Mean nearest-neighbour distance and density of states near the Fermi level for a set of crystals of space group I4mm

This table summarises the mean nearest-neighbour distance and density of states near the Fermi level of 13 crystals of space group I4mm. The values are not measured but were calculated with r2SCAN in the unnamed code. Unlike the other quantities, the mean atomic mass is not calculated but derived from the chemical formula.

| crystal | mean nearest-neighbour distance (Å) | mean atomic mass (u) | DOS within 0.2 eV of the Fermi level (states/eV per atom) |
|---|---|---|---|
| SrMn2BiO6 | 2.030 | 50 | 0.11 |
| VWO5 | 1.815 | 45 | 0.32 |
| LaAl3Pd | 2.647 | 65 | 0.46 |
| HfTaNbC3 | 2.236 | 81 | 0.30 |
| Zr2NbCN2 | 2.243 | 53 | 0.31 |
| CuPt2Mo2 | 2.690 | 129 | 0.53 |
| LaAl3Au | 2.678 | 83 | 0.24 |
| TiNbVN3 | 2.064 | 39 | 0.59 |
| LaAl3Cu | 2.602 | 57 | 0.27 |
| AlIn2SbP2 | 2.598 | 73 | 0.33 |
| BaPdSiGe2 | 2.708 | 83 | 0.38 |
| TiTaNbN3 | 2.134 | 61 | 0.43 |
| LaAl3Ag | 2.707 | 66 | 0.26 |

Of the crystals listed, BaPdSiGe2 has the largest mean nearest-neighbour distance, at 2.708 Å, and VWO5 the smallest mean nearest-neighbour distance, at 1.815 Å. As a rule, though with some exceptions, the crystals with a larger mean nearest-neighbour distance are also those with a higher mean atomic mass. LaAl3Pd departs from this trend. Its mean nearest-neighbour distance is larger than that of HfTaNbC3 (2.647 Å against 2.236 Å), yet its mean atomic mass is lower (65 u against 81 u). Another such case is that of Zr2NbCN2 and TiTaNbN3. The mean nearest-neighbour distance of Zr2NbCN2, 2.243 Å, is larger than that of TiTaNbN3, 2.134 Å, whereas the mean atomic mass of Zr2NbCN2 (53 u) is lower than that of TiTaNbN3 (61 u). The series LaAl3Cu 2.602 Å, LaAl3Ag 2.707 Å, LaAl3Au 2.678 Å, in which one element descends its group, shows a mean nearest-neighbour distance that changes direction along the way.